**Values of mean nearest-neighbour distance, maximum zone-centre phonon frequency without LO shift and density in crystals that contain tin**

For 11 crystals that contain tin, the mean nearest-neighbour distance, maximum zone-centre phonon frequency without LO shift and density were calculated with MACE-MPA-0 in MACE and are given below.

```
crystal       structure  mean nearest-neighbour distance (Å)  max. phonon at Γ, no LO shift (cm⁻¹)  density (g/cm³)
HfGeSn2O8          Pmmm                                2.025                                788.15            7.125
LaTiAlSnO6        F-43m                                2.085                                768.70            6.091
BaCaSn2O6          Amm2                                2.167                                721.44            5.990
RuSnPb2O6        P4/mmm                                2.185                                703.79            9.016
Ca2TaSnO6        P4/mmm                                2.170                                649.76            5.856
SrTa2SnO6        P4/mmm                                2.186                                607.18            8.225
Li4Mg2SiSn         Cmm2                                2.728                                396.89            2.627
SiSn             P6_3mc                                2.606                                306.71            4.459
Ni4Pt4Ge3Sn5         Pm                                2.571                                219.26           10.547
Ga4Sn3Pb          I-42m                                2.882                                143.82            7.120
Cd2Sn2Te3Se      P4/mmm                                3.035                                117.40            6.514
```

The density ranges from 2.627 g/cm³ for Li4Mg2SiSn to 10.547 g/cm³ for Ni4Pt4Ge3Sn5. In this set, knowing the mean nearest-neighbour distance gives no useful indication of the density. SiSn and Ni4Pt4Ge3Sn5 are close in mean nearest-neighbour distance, at 2.606 Å and 2.571 Å, yet their density differs markedly, 4.459 g/cm³ for SiSn and 10.547 g/cm³ for Ni4Pt4Ge3Sn5.